We run the unnamed code with rVV10 on 7 crystals that contain gold and report their calculated elastic constant C12, elastic constant C44 and mean nearest-neighbour distance in the table.

```
crystal	C12 (GPa)	C44 (GPa)	mean nearest-neighbour distance (Å)
ZnAu (CsCl type)	108.2	39	2.782
MnAu (CsCl type)	103.7	60	2.797
CdAu (CsCl type)	90.3	36	2.954
MgAu (CsCl type)	70.7	45	2.876
LiAu (CsCl type)	54.5	34	2.728
Au2ReCl6 (R-3)	30.8	6	2.423
Au5HCl4 (I4/mmm)	22.1	14	2.233
```

The table places CdAu at the top in mean nearest-neighbour distance, with 2.954 Å, and Au5HCl4 at the bottom, with 2.233 Å. A larger mean nearest-neighbour distance tends to go with a higher elastic constant C44 in this set. CdAu and MnAu run against this tendency: CdAu has the larger mean nearest-neighbour distance of the two (2.954 Å against 2.797 Å), yet its elastic constant C44, 36 GPa, is lower than that of MnAu, 60 GPa.